## Crystals of space group Fd-3m: elastic constant C44 and density

Calculations with PBE in Quantum ESPRESSO gave the elastic constant C44 and density of the 7 crystals of space group Fd-3m listed here.

\begin{tabular}{lrr}
\hline
crystal & C44 (GPa) & density (g/cm³) \\
\hline
SiO2 & 81 & 1.927 \\
Ga2Ge2O7 & 13 & 6.017 \\
La2Si2O7 & 99 & 5.791 \\
Co & 95 & 8.542 \\
Sc2Ti2O7 & 75 & 4.114 \\
SnO2 & 23 & 2.811 \\
GeO2 & 49 & 2.716 \\
\hline
\end{tabular}

The highest density was calculated for Co, at 8.542 g/cm³, and the lowest density for SiO2, at 1.927 g/cm³. Between the density and the elastic constant C44, the table revealed no consistent tendency.